### Table of transverse speed of sound, Young's modulus, volume per atom and minimum optical phonon frequency for crystals of space group Pm

PET-OMat-S calculations in UPET supply the transverse speed of sound, Young's modulus, volume per atom and minimum optical phonon frequency for the 10 crystals of space group Pm of this table.

| crystal | transverse speed of sound (km/s) | Young's modulus (GPa) | volume per atom (Å³) | min. optical phonon at Γ (cm⁻¹) |
|---|---|---|---|---|
| In3Ni3Sn2 | 1.54 | 53 | 19.461 | 53.4 |
| Hf3Ni4Si | 1.88 | 107 | 15.013 | 60.1 |
| Ti3NiPd4Si8 | 2.58 | 110 | 14.641 | 57.0 |
| TiPt7Si5Ge3 | 1.96 | 121 | 16.002 | 29.9 |
| Pd4Si3Ge | 2.49 | 130 | 15.463 | 81.2 |
| Hf2VNiSi4 | 2.63 | 140 | 15.659 | 85.5 |
| Co3PtSi2Sn2 | 2.43 | 141 | 15.391 | 72.3 |
| CoPt2IrSi4 | 2.82 | 228 | 14.257 | 72.8 |
| TiV3Co4Si4 | 4.06 | 261 | 12.293 | 140.3 |
| TaW5N6 | 3.06 | 388 | 10.479 | 95.4 |

At 19.461 Å³, the volume per atom of In3Ni3Sn2 is the largest in the table. That of TaW5N6, at 10.479 Å³, is the smallest. In most cases, a crystal with a higher transverse speed of sound has a smaller volume per atom.

One exception is Hf2VNiSi4. It has a higher transverse speed of sound than Hf3Ni4Si, 2.63 km/s against 1.88 km/s, but a larger volume per atom, 15.659 Å³ against 15.013 Å³. Crystals that contain nickel, 4 in number, average 16.194 Å³ in volume per atom. The remaining ones average 13.981 Å³.